For 13 crystals of three elements, the volume per atom and effective hole mass were obtained from r2SCAN calculations carried out with VASP, and the results are collected in the following table.

```
crystal,structure,volume per atom (Å³),hole mass (mₑ)
SrBi2O6,P-31m,16.114,3.846
GeSnO4,P312,20.570,3.245
NaAgO,I4/mmm,16.971,3.007
CsHF2,I4/mcm,18.181,2.745
Sr2MnO4,I4/mmm,12.822,2.244
CsBiF4,R-3m,19.803,1.911
WSnO4,Pnna,13.797,1.851
Hf3TiO8,I-42m,10.773,1.631
CsInCl2,Cmcm,35.685,0.636
Si4SnC5,R3m,11.413,0.601
Sc2GaN3,Immm,10.854,0.461
Mg5TeSe4,I4/m,21.594,0.402
ScNiAs,half-Heusler,16.253,0.272
```

The values of the effective hole mass and the volume per atom vary independently of each other in this table, as far as can be seen. The volume per atom ranges from 10.773 Å³ for Hf3TiO8 to 35.685 Å³ for CsInCl2.